# Computed maximum shift of a host atom and defect formation energy for hydrogen interstitials

For 7 hydrogen interstitials, the maximum shift of a host atom and defect formation energy given in the table were obtained from PET-OMat-S calculations performed with UPET.

\begin{tabular}{lrrrr}
\hline
crystal & crystal structure & defect & max. shift of a host atom (Å) & defect formation energy (eV) \\
\hline
WMo3N4 & P-6m2 & H interstitial, cell of 33 atoms & 0.097 & 1.7 \\
AlP & wurtzite & H interstitial, cell of 37 atoms & 0.747 & 1.4 \\
Ga3AlAs4 & P-43m & H interstitial, cell of 65 atoms & 0.509 & 1.1 \\
Rb2MnTe2 & Ibam & H interstitial, cell of 31 atoms & 0.351 & 0.7 \\
Cu & hcp & H interstitial, cell of 37 atoms & 0.037 & 0.3 \\
Ni & R-3m & H interstitial, +1.6\% biaxial strain in the (111) plane, cell of 28 atoms & 0.034 & 0.0 \\
Ti2AlCu & P4/mmm & H interstitial, cell of 33 atoms & 0.084 & -0.3 \\
\hline
\end{tabular}

The maximum shift of a host atom and the defect formation energy tend to increase together, so that crystals whose maximum shift of a host atom is larger mostly show a higher defect formation energy. For the H interstitial in Ga3AlAs4 and the H interstitial in WMo3N4 the tendency does not hold. With 0.509 Å, the maximum shift of a host atom of the H interstitial in Ga3AlAs4 is larger than the 0.097 Å of the H interstitial in WMo3N4, yet its defect formation energy, 1.1 eV, is lower than 1.7 eV.